Calculated substitution energy, distance to the site's neighbours and change in volume per atom of germanium-doped crystals

The table below gives the substitution energy, distance to the site's neighbours and change in volume per atom for 12 germanium-doped crystals. All values were obtained from PBE calculations carried out in Quantum ESPRESSO.

| crystal | crystal structure | defect | substitution energy (eV) | mean distance to neighbours (Å) | change in volume (%) |
|---|---|---|---|---|---|
| Sc2Al | P6_3/mmc | Ge-doped, cell of 36 atoms | −0.8 | 3.0722 | −0.61 |
| MgAl | R-3m | Ge-doped, cell of 32 atoms | −0.2 | 3.0369 | 0.08 |
| VAl3 | I4/mmm | Ge-doped, cell of 36 atoms | 0.5 | 2.7643 | −0.10 |
| AlOs2W | Heusler | Ge-doped, cell of 32 atoms | 1.8 | 2.6333 | 0.39 |
| AlNi | R-3m | Ge-doped, cell of 32 atoms | 0.5 | 2.6221 | −0.05 |
| AlBAs2 | R3m | Ge-doped, cell of 28 atoms | −0.4 | 2.5723 | 4.16 |
| GaIn2As2P | P3m1 | Ge-doped, cell of 24 atoms | 1.0 | 2.5480 | 1.04 |
| Pd2Si | P-62m | Ge-doped, cell of 27 atoms | 0.7 | 2.5478 | 0.88 |
| InBP2 | P-4m2 | Ge-doped, cell of 32 atoms | −0.1 | 2.5026 | 4.24 |
| GaN | wurtzite | Ge-doped, cell of 36 atoms | 5.1 | 2.2879 | 4.63 |
| V6Ni16Si7 | Fm-3m | Ge-doped, cell of 29 atoms | 1.1 | 2.2874 | 1.19 |
| TiFeO3 | R3c | Ge-doped, cell of 40 atoms | 0.9 | 2.2244 | 1.87 |

For the majority of entries, a crystal whose change in volume per atom is larger than that of another has a smaller distance to the site's neighbours. For Ge-doped AlBAs2 and Ge-doped Pd2Si the trend is reversed: Ge-doped AlBAs2 has the larger change in volume per atom of the two (4.16 % against 0.88 %), while its distance to the site's neighbours is larger (2.5723 Å against 2.5478 Å).

The same kind of exception also holds for Ge-doped InBP2 and Ge-doped V6Ni16Si7, where the change in volume per atom of Ge-doped InBP2 (4.24 %) is larger than that of Ge-doped V6Ni16Si7 (1.19 %), although the distance to the site's neighbours of Ge-doped InBP2 (2.5026 Å) is larger than the 2.2874 Å of Ge-doped V6Ni16Si7. Separating the 6 crystals that contain aluminium from the rest gives mean values of the change in volume per atom of 0.65 % and 2.31 %, respectively. Among the crystals considered, Ge-doped GaN has the largest change in volume per atom (4.63 %), whereas Ge-doped Sc2Al has the smallest change in volume per atom (−0.61 %).

Each defect is neutral, and its energy is stated for atoms exchanged with the pure elements.